## Exercise: minimum direct gaps for crystals that contain aluminium

This exercise uses 8 crystals that contain aluminium. Their minimum direct gaps come from calculations with PBE0 in the unnamed plane-wave code. All structures were first relaxed. This was done with r2SCAN. Unlike the other values, the mean atomic mass follows directly from the formula.

```
crystal         mean atomic mass (u)  minimum direct gap (eV)
ScAlO3 (R-3c)                  23.99                      6.5
NbAlO4 (Pbcn)                  30.65                      5.1
Al6GaP7 (Cm)                   32.03                      3.3
NbAl2SbO8 (Cm)                 33.05                      5.8
AlInO3 (R-3c)                  37.96                      4.5
LaAlO3 (R-3c)                  42.78                      6.1
LuAlO3 (R-3c)                  49.99                      7.7
AlBiO3 (R-3c)                  56.79                      4.3
```

LuAlO3 has the largest minimum direct gap in the table, 7.7 eV. The smallest minimum direct gap belongs to Al6GaP7, with 3.3 eV. There is no clear connection between the minimum direct gap and the mean atomic mass in these data.